The following data cover 15 crystals that contain nickel. Their volumes per atom were calculated with PBEsol, using VASP. The mean atomic mass requires no calculation, being determined by the formula.

| crystal | mean atomic mass (u) | volume per atom (Å³) |
|---|---|---|
| CoNiRu2 (Cm) | 79.94 | 11.88 |
| Co3Ni3Cu2 (Pmm2) | 60.00 | 10.62 |
| Ni5PdGe3 (Amm2) | 68.64 | 12.15 |
| NiPd3Pt2SiGe2 (Pm) | 104.61 | 14.15 |
| AlNi2O4 (spinel) | 29.77 | 9.38 |
| HfCoNiRu (F-43m) | 99.30 | 13.65 |
| CoNi2B3 (Cmcm) | 34.79 | 7.75 |
| TiNiO3 (R3c) | 30.91 | 9.78 |
| Ni2B (antifluorite) | 42.73 | 9.24 |
| Co2NiRu (P4/mmm) | 69.41 | 11.08 |
| Zr6NiGe2 (P-62m) | 83.48 | 19.09 |
| V6NiSi (P-4m2) | 49.05 | 12.41 |
| Ni2AsP (Amm2) | 55.82 | 13.02 |
| Ni3Sn (I4/mmm) | 73.70 | 12.45 |
| Sm2NiSnO6 (P4/mmm) | 57.41 | 11.97 |

The largest volume per atom in the table belongs to Zr6NiGe2, at 19.09 Å³, and the smallest to CoNi2B3, at 7.75 Å³. Crystals with a larger volume per atom tend to have a higher mean atomic mass as well. Compare Ni2AsP with CoNiRu2: the volume per atom is 13.02 Å³ for Ni2AsP and 11.88 Å³ for CoNiRu2, so larger for Ni2AsP, whereas the mean atomic mass of Ni2AsP, 55.82 u, is lower than that of CoNiRu2, 79.94 u. For the 3 crystals that contain germanium, the volume per atom averages 15.13 Å³. The remaining entries average 11.10 Å³.